## Calculated volume per atom and formation energy for crystals that contain manganese

For 11 crystals that contain manganese we computed the volume per atom and formation energy with PBEsol in VASP, and the results are collected in the table.

| crystal | volume per atom (Å³) | formation energy (eV/atom) |
|---|---|---|
| ScMnO3 (P6_3/mmc) | 10.915 | -2.66 |
| TiMnO3 (R-3) | 10.488 | -2.47 |
| Ti2MnAl2FePt2 (P-4m2) | 13.432 | -0.75 |
| Mn3AlN (Pm-3m) | 10.325 | -0.50 |
| MnNiSi (P6_3/mmc) | 11.114 | -0.49 |
| LaMnSi2 (P4/mmm) | 15.867 | -0.36 |
| ZrMn2 (P6_3/mmc) | 13.787 | -0.23 |
| MnCoNiPt (P4mm) | 12.334 | -0.02 |
| Mn7Fe3Co2 (P-4m2) | 10.107 | 0.00 |
| MnFe2Co2 (Fmmm) | 10.857 | 0.07 |
| TaMnSi2Pb2 (C2/m) | 19.218 | 0.31 |

TaMnSi2Pb2 has the highest formation energy in the table, at 0.31 eV/atom, and ScMnO3 has the lowest formation energy, at -2.66 eV/atom. For this set of crystals there is no obvious connection between the formation energy and the volume per atom. For the 3 crystals that contain cobalt, the formation energy averages 0.02 eV/atom, compared with -0.89 eV/atom for all the others.